This table holds electron affinity, minimum direct gap and ionisation energy for 6 films that contain oxygen. The calculations used HSEsol as implemented in the unnamed plane-wave code. Geometries were taken from an earlier relaxation with HSE06.

| crystal | crystal structure | film | electron affinity (eV) | minimum direct gap (eV) | ionisation energy (eV) |
|---|---|---|---|---|---|
| ZrGe2O6(11-20) | P-31m | 9.8 Å | 3.350 | 5.37 | 8.7 |
| Sr2ScBiO6(11-20) | R-3 | 8.7 Å | 4.182 | 2.73 | 6.9 |
| ScHfTaO6(100) | P4_2nm | 4.8 Å | 3.319 | 5.61 | 8.9 |
| ZnGeO3(10-11) | R-3 | 16.5 Å | 4.636 | 3.56 | 8.2 |
| SnPb3O6(11-20) | R-3 | 11.9 Å | 3.907 | 1.92 | 5.8 |
| YTaO4(110) | C2/c | 14.2 Å | 0.957 | 5.35 | 6.3 |

A higher ionisation energy tends to go with a larger minimum direct gap. Sr2ScBiO6(11-20) is an exception. Its ionisation energy is higher than that of YTaO4(110) (6.9 eV against 6.3 eV), but its minimum direct gap is smaller (2.73 eV against 5.35 eV). Of all crystals here, ScHfTaO6(100) has the largest minimum direct gap (5.61 eV) and SnPb3O6(11-20) the smallest minimum direct gap (1.92 eV).